Calculated longitudinal speed of sound, mean nearest-neighbour distance and Poisson's ratio of crystals that contain selenium

The table below lists the longitudinal speed of sound, mean nearest-neighbour distance and Poisson's ratio of 11 crystals that contain selenium. I calculated all values with PET-MAD-S 1.6 in UPET.

| crystal | structure | longitudinal speed of sound (km/s) | mean nearest-neighbour distance (Å) | Poisson's ratio |
|---|---|---|---|---|
| Cu4TeSeS2 | P3m1 | 4.24 | 2.2794 | 0.4082 |
| Cd4Te3Se | P-43m | 3.20 | 2.7478 | 0.3465 |
| Mg4CdSe4S | Imm2 | 4.54 | 2.5354 | 0.3405 |
| HgSnTeSe | P4/mmm | 3.18 | 2.9739 | 0.3122 |
| GaCuSeS | P-4 | 4.73 | 2.3331 | 0.3068 |
| MgZn3Se4 | P-43m | 4.41 | 2.4737 | 0.3030 |
| Zn4TeSeS2 | Amm2 | 4.56 | 2.4042 | 0.2944 |
| CsKPt4Se6 | R3m | 2.45 | 2.6328 | 0.2666 |
| LiZnPSe4 | I-4 | 3.50 | 2.2996 | 0.2661 |
| Ge5SnTeSe5 | P3m1 | 3.21 | 2.7006 | 0.2209 |
| Ge7Te6Se | R3 | 3.23 | 2.7504 | 0.1940 |

In most cases, the crystals whose mean nearest-neighbour distance is larger are those whose longitudinal speed of sound is lower. There are exceptions, such as Mg4CdSe4S and LiZnPSe4: Mg4CdSe4S has the larger mean nearest-neighbour distance (2.5354 Å against 2.2996 Å), yet its longitudinal speed of sound is higher (4.54 km/s against 3.50 km/s). No crystal in the table has a longitudinal speed of sound above that of GaCuSeS (4.73 km/s) or below that of CsKPt4Se6 (2.45 km/s).